Computed shear modulus, longitudinal speed of sound, minimum direct gap and transverse speed of sound for crystals of four elements

For 7 crystals of four elements, the shear modulus, longitudinal speed of sound, minimum direct gap and transverse speed of sound were calculated with PBE+D4 in CP2K. The results are given in the following table.

| crystal | structure | shear modulus (GPa) | longitudinal speed of sound (km/s) | minimum direct gap (eV) | transverse speed of sound (km/s) |
|---|---|---|---|---|---|
| NaSrIn3P4 | P-43m | 11.7 | 4.043 | 0.3 | 1.74 |
| BaInIO2 | Cmcm | 15.9 | 3.236 | 2.2 | 1.74 |
| Zn3HgSe2S2 | P3m1 | 23.6 | 4.101 | 0.7 | 2.05 |
| NaCaIn3P4 | P-43m | 17.9 | 4.488 | 0.6 | 2.20 |
| Al3InSb2As2 | Amm2 | 30.9 | 4.711 | 0.4 | 2.63 |
| AlBBiAs | P3m1 | 48.4 | 4.730 | 0.3 | 2.82 |
| Al3SbAsP | Cm | 39.1 | 5.822 | 0.9 | 3.30 |

At 48.4 GPa, the shear modulus of AlBBiAs is the highest in this set. That of NaSrIn3P4, at 11.7 GPa, is the lowest. As a rule, though not without exceptions, the crystals with the higher transverse speed of sound are also those with the higher shear modulus. One exception is NaCaIn3P4, compared with Zn3HgSe2S2. Although the transverse speed of sound of NaCaIn3P4 is higher (2.20 km/s against 2.05 km/s), its shear modulus (17.9 GPa) is lower than that of Zn3HgSe2S2 (23.6 GPa). A mean shear modulus of 39.5 GPa is obtained for the 3 crystals that contain aluminium, against 17.3 GPa for all others.